Films that contain silicon: calculated work function and mean nearest-neighbour distance

All values of work function and mean nearest-neighbour distance in the table refer to 16 films that contain silicon and were computed with the unnamed code at the r2SCAN+rVV10 level.

```
crystal             crystal structure                     film  work function (eV)  mean nearest-neighbour distance (Å)
Co3Si(0001)                  P6_3/mmc                    5.9 Å                 5.0                                2.377
Si3PbC4(11-20)                   P3m1                    4.9 Å                 4.8                                1.815
CoPtSi4(11-20)                   R-3m                    5.8 Å                 5.0                                2.290
SiC2(11-20)                      P3m1                    7.3 Å                 4.9                                1.662
Ni2PtIrSi4(010)                     –  12 Å, Pt at the surface                 4.7                                2.316
Ni3Si(311)                 Cu3Au type                    4.2 Å                 5.0                                2.238
CeCo2Si2(100)                  I4/mmm                    5.8 Å                 4.1                                2.367
Pt2SiGe(010)                   P2_1/m                    7.3 Å                 4.9                                2.392
Ni2SiGe(010)                   Pmc2_1                   16.9 Å                 4.4                                2.278
NiRuSi4(101)                   P4/mmm                   15.9 Å                 5.2                                2.303
NiSi(100)                        Pmmn                    8.8 Å                 4.9                                2.290
NiPdSi2(100)                   Pmn2_1                    5.1 Å                 4.6                                2.276
HfTiSi2Ge2(110)                  F222                    4.3 Å                 4.2                                2.566
CoNi2IrSi4(010)                     –  12 Å, Co at the surface                 4.6                                2.276
Ti2CoNi2Si4(11-20)               P3m1                    7.7 Å                 4.5                                2.295
ZrNi2Si2(100)                  I4/mmm                   11.2 Å                 4.7                                2.344
```

Comparing the work function with the mean nearest-neighbour distance, we find no clear trend in this table. Of all entries, HfTiSi2Ge2(110) shows the largest mean nearest-neighbour distance, 2.566 Å, and SiC2(11-20) the smallest, 1.662 Å.